The density and volume per atom of 16 crystals of four elements are given below. These values come from calculations with PBEsol in VASP 6.6.1.

```
crystal              density (g/cm³)  volume per atom (Å³)
ZrHf2W3N6 (P3)                13.240                 11.33
CoNi2Cu6Pt3 (Pmm2)            12.970                 12.19
Fe4CoNiPt2 (Pmmm)             12.475                 12.17
TaCu5RhMo (Amm2)              11.113                 13.03
Ti3Ta2CuRu4 (P4mm)            11.086                 14.58
Sn2Pb6TeSe7 (Pm)               7.872                 28.49
CoNiRu2Si4 (Cmmm)              7.678                 11.68
CoNiPd2Si4 (P2_1/m)            7.294                 12.60
TaNbAl12W2 (Pmmm)              6.569                 15.25
Cd2AgH3O (P4/mmm)              6.373                 13.09
Li2TaOsS6 (R3)                 5.584                 17.17
Ga3InSb3P (Cm)                 5.393                 27.72
Al2In5SbAs6 (Imm2)             5.186                 27.43
Mg4Cd4Te5Se3 (Pm)              4.734                 31.17
RbKPt2O3 (R-3m)                4.377                 30.50
Sc2MnAlC (P4/mmm)              4.096                 14.91
```

Next we compare the volume per atom with the density. Crystals with a larger volume per atom mostly have a lower density. An exception to the trend: Sn2Pb6TeSe7 has a larger volume per atom than Sc2MnAlC (28.49 Å³ against 14.91 Å³), but a higher density (7.872 g/cm³ against 4.096 g/cm³). Here Sn2Pb6TeSe7 has more volume per atom than Sc2MnAlC. One might therefore expect Sn2Pb6TeSe7 to be less dense. But its atoms weigh 135 u on average, against 37 u for Sc2MnAlC. The extra mass more than offsets the extra volume. We find the same kind of exception for TaCu5RhMo and CoNiRu2Si4. Here TaCu5RhMo has the larger volume per atom, 13.03 Å³ compared with 11.68 Å³. Its density should then follow the tendency. Instead, the density of TaCu5RhMo is higher, at 11.113 g/cm³ compared with 7.678 g/cm³ for CoNiRu2Si4. The atoms of TaCu5RhMo are heavier on average, 87 u against 54 u for CoNiRu2Si4. This is why TaCu5RhMo is the denser crystal. Its larger volume per atom is not enough to change that. Density depends only on these two quantities. The volume per atom hardly separates TaCu5RhMo from Cd2AgH3O: 13.03 Å³ against 13.09 Å³. The density separates them clearly: 11.113 g/cm³ against 6.373 g/cm³.